The table below lists the surface energy and work function of 10 films with (100) faces. All values were calculated with PBE in VASP.

| crystal | crystal structure | film | surface energy (J/m²) | work function (eV) |
|---|---|---|---|---|
| Hf5C2N3(100) | R-3m | 8.3 Å | 3.46 | 4.80 |
| Ta2WMo2(100) | C2/m | 19.6 Å | 2.92 | 3.98 |
| Ni2B(100) | I4/mcm | 5.0 Å | 2.51 | 4.34 |
| TiTaSi2(100) | Immm | 3.6 Å | 2.04 | 3.66 |
| W3Si4Ge2(100) | Fmm2 | 9.2 Å | 2.00 | 4.40 |
| ZrSiS(100) | P4/nmm | 8.9 Å | 1.62 | 4.46 |
| InNi2Sb(100) | Pmn2_1 | 3.8 Å | 0.82 | 4.32 |
| Li3Mg2(100) | C2/m | 21.6 Å | 0.80 | 3.59 |
| La2BiO2(100) | I4/mmm | 6.1 Å | 0.72 | 2.74 |
| Li2Mg(100) | Cmcm | 12.2 Å | 0.60 | 3.40 |

In most cases, a higher surface energy goes together with a larger work function. The trend does not hold for Ta2WMo2(100) and ZrSiS(100). Although Ta2WMo2(100) has the higher surface energy of the two (2.92 J/m² against 1.62 J/m²), its work function is smaller than that of ZrSiS(100) (3.98 eV against 4.46 eV).